The following table summarizes the lattice parameter c, volume per atom and density of 7 crystals of space group C2/m that contain sulfur, as calculated with SIESTA 5.4.2 at the PW91 level.

| crystal | c (Å) | volume per atom (Å³) | density (g/cm³) |
|---|---|---|---|
| Zn6Se5S | 6.547 | 19.091 | 5.94 |
| Cd8Se5S3 | 6.923 | 22.562 | 6.40 |
| Sn8Se5S3 | 7.378 | 27.282 | 5.48 |
| ZnNiS2 | 6.906 | 16.656 | 4.69 |
| Ge8Se5S3 | 6.904 | 22.420 | 4.96 |
| Cd6Se5S | 6.979 | 23.150 | 6.58 |
| Pb8Se5S3 | 7.551 | 29.323 | 7.60 |

The lattice parameter c ranges from 6.547 Å for Zn6Se5S to 7.551 Å for Pb8Se5S3. In most cases, the lattice parameter c is larger where the volume per atom is larger. An exception is found for Zn6Se5S and ZnNiS2. The volume per atom of Zn6Se5S is larger (19.091 Å³ against 16.656 Å³), yet its lattice parameter c is smaller (6.547 Å against 6.906 Å). With PW91, the calculated volumes typically exceed the measured ones by a small amount, which leads to slightly underestimated densities.